### Calculated mean nearest-neighbour distance and in-plane Young's modulus of single layers

Here we consider 9 single layers and report their mean nearest-neighbour distance and in-plane Young's modulus, which were calculated at the PET-MAD-S 1.6+D3(BJ) level with UPET 0.3.1.

\begin{tabular}{lrr}
\hline
crystal & mean nearest-neighbour distance (Å) & in-plane Young's modulus (N/m) \\
\hline
WTe2 & 2.7466 & 64 \\
PtSnSe4 & 2.5541 & 66 \\
WMoSe4 & 2.5227 & 111 \\
ScBiTeSe2 & 2.8388 & 66 \\
Sb2Se2O & 2.5017 & 164 \\
ZnGa2S4 & 2.2718 & 116 \\
WMoS4 & 2.4040 & 132 \\
WMoTe4 & 2.7177 & 73 \\
La2Se2O & 2.6450 & 157 \\
\hline
\end{tabular}

In terms of in-plane Young's modulus, the table spans from WTe2, at 64 N/m, up to Sb2Se2O, at 164 N/m. The mean nearest-neighbour distance and the in-plane Young's modulus broadly move in opposite directions: where the mean nearest-neighbour distance is larger, the in-plane Young's modulus is usually lower. Among the departures from this tendency is Sb2Se2O. Its mean nearest-neighbour distance of 2.5017 Å exceeds the 2.2718 Å of ZnGa2S4, whereas its in-plane Young's modulus (164 N/m) is higher than the 116 N/m found for ZnGa2S4. For the 3 entries that contain tellurium, the mean in-plane Young's modulus comes to 68 N/m. The other entries average 124 N/m.